### Values of lattice parameter a, lattice parameter b and longitudinal speed of sound for crystals of space group P2/m that contain nitrogen

The table below holds the lattice parameter a, lattice parameter b and longitudinal speed of sound of 9 crystals of space group P2/m that contain nitrogen. All values were calculated with MACE-MPA-0 in MACE 0.3.16.

```
crystal      a (Å)   b (Å)  longitudinal speed of sound (km/s)
Ta2W2CN      4.851  3.0655                                 5.0
HfTa2NbN4    5.526  3.1548                                 5.6
Hf2TiWN4     5.302  3.1551                                 5.8
Zr4Hf4SiCN6  5.753  3.2872                                 6.2
Hf2TiVN4     5.285  3.1231                                 6.2
Zr2HfN3      5.618  3.2404                                 6.8
HfTiV2N4     5.147  3.0402                                 6.9
Al2GaInN4    5.261  3.0413                                 8.1
Sc5InN6      5.551  3.2229                                 8.6
```

The values of longitudinal speed of sound and lattice parameter a in the table appear unrelated.